Computed elastic constant C33 and minimum optical phonon frequency for crystals of three elements

The table gives the elastic constant C33 and minimum optical phonon frequency calculated for 8 crystals of three elements. The calculations were performed with VASP at the PBEsol level.

| crystal | C33 (GPa) | min. optical phonon at Γ (cm⁻¹) |
|---|---|---|
| Mg2AsI (R3m) | 28.1 | 39.82 |
| NaAgBr2 (R-3m) | 40.8 | 62.57 |
| ScInO3 (P3m1) | 170.8 | 134.36 |
| BiVO4 (I4_1/a) | 183.6 | 73.28 |
| ZrTi2C3 (I4/mmm) | 527.7 | 206.65 |
| TiTa2Si2 (P4/mbm) | 335.8 | 99.21 |
| NaSbO3 (P4/mbm) | 396.1 | 103.13 |
| AlAgS2 (R-3m) | 290.0 | 68.19 |

The elastic constant C33 ranges from 28.1 GPa for Mg2AsI to 527.7 GPa for ZrTi2C3. A tendency for the minimum optical phonon frequency to be higher in crystals whose elastic constant C33 is higher can be seen in the table. Contrary to this tendency, TiTa2Si2 has a higher elastic constant C33 than ScInO3 (335.8 GPa against 170.8 GPa), while its minimum optical phonon frequency is lower (99.21 cm⁻¹ against 134.36 cm⁻¹).